**Lattice parameters c across crystals of space group P4/m that contain nickel**

The rows hold 6 crystals of space group P4/m that contain nickel. Their lattice parameters c are calculated values, obtained with PBE in the unnamed plane-wave code. The mean atomic masses need no calculation. The formulas fix them.

| crystal | mean atomic mass (u) | c (Å) |
|---|---|---|
| GaNi5Hg4 | 116.55 | 2.9817 |
| Li4GaNi5 | 39.09 | 2.9581 |
| GaCd4Ni5 | 81.28 | 2.9165 |
| Zn4GaNi5 | 62.47 | 2.7709 |
| Al5CoNi4 | 42.86 | 2.8735 |
| Mg4GaNi5 | 46.04 | 2.9458 |

The lattice parameter c ranges from 2.7709 Å for Zn4GaNi5 to 2.9817 Å for GaNi5Hg4. Lattice parameter c and mean atomic mass show no clear relation in this table.